Work function and surface energy of films with (001) faces, computed values

The work function and surface energy of the 19 films with (001) faces in the following table are calculated values, obtained with PBEsol as implemented in CP2K.

```
crystal        crystal structure    film  work function (eV)  surface energy (J/m²)
YNi(001)                    Pnma   5.5 Å                2.98                    1.4
LaMnSi2(001)                Cmcm   4.0 Å                3.50                    1.6
Nb(001)                      bcc   4.9 Å                3.78                    2.5
Ti2WGe6(001)                C222  13.4 Å                3.91                    1.6
TiTaSi4(001)                P2/c   4.1 Å                3.99                    2.5
Ta2VSi6(001)                C222  19.4 Å                4.26                    2.6
Al12Mo(001)                 Im-3  11.3 Å                4.30                    1.4
Co2SiGe(001)                P2_1   4.6 Å                4.40                    2.1
ZrSi2(001)                  Cmcm  11.0 Å                4.48                    1.7
TaSi2(001)                  Fddd  13.0 Å                4.54                    2.4
GaPd2(001)                  Pnma  15.6 Å                4.61                    1.7
PdTe2(001)                  Pa-3  13.1 Å                4.66                    0.4
CoPdSiGe(001)               P2_1   4.7 Å                4.70                    1.2
Ta4GaSe8(001)              F-43m  15.5 Å                4.71                    0.4
RhAs2(001)                P2_1/c   5.6 Å                4.79                    1.2
VO2(001)                  rutile   5.6 Å                4.96                    1.2
AlAs(001)              rock salt  13.1 Å                4.97                    0.6
TaNi2(001)                I4/mmm  11.7 Å                5.06                    2.9
NiB(001)                    Cmcm   7.4 Å                5.22                    2.9
```

The work function ranges from 2.98 eV for YNi(001) up to 5.22 eV for NiB(001). The values give no clear sign that the work function depends on the surface energy here.